Here are the density of states near the Fermi level and work function of 13 films with (0001) faces, as obtained from PBE calculations with CP2K 2026.2. These runs start from structures that had already been relaxed with PBEsol.

```
crystal         crystal structure                     film  DOS within 0.2 eV of the Fermi level (states/eV per atom)  work function (eV)
Ti2O3(0001)                  R-3c                    9.3 Å                                                      1.019                 3.0
NbW2Mo4(0001)                   –  13 Å, Nb at the surface                                                      0.855                 3.4
TaMo4(0001)                  R-3m                   18.2 Å                                                      0.665                 3.5
Mn3Sn(0001)              P6_3/mmc                    6.4 Å                                                      1.113                 4.0
NbSi2(0001)                     –   9 Å, Nb at the surface                                                      0.768                 4.1
Zn(0001)                      hcp                   11.6 Å                                                      0.187                 4.2
Ga3Pt2(0001)                P-3m1                   20.9 Å                                                      0.207                 4.4
TaSiGe(0001)               P3_212                   13.3 Å                                                      0.616                 4.5
Ti(0001)                        –   9 Å, Ti at the surface                                                      1.667                 4.5
TaCo3(0001)                  R-3m                   16.4 Å                                                      1.235                 4.8
Ru3Mo(0001)              P6_3/mmc                    4.3 Å                                                      1.127                 4.8
LiFe6Ge4(0001)               R-3m                    6.4 Å                                                      0.732                 4.9
Ru(0001)                        –  13 Å, Ru at the surface                                                      0.970                 5.1
```

The work function ranges from 3.0 eV for Ti2O3(0001) up to 5.1 eV for Ru(0001). In this table the density of states near the Fermi level and the work function show no clear relation.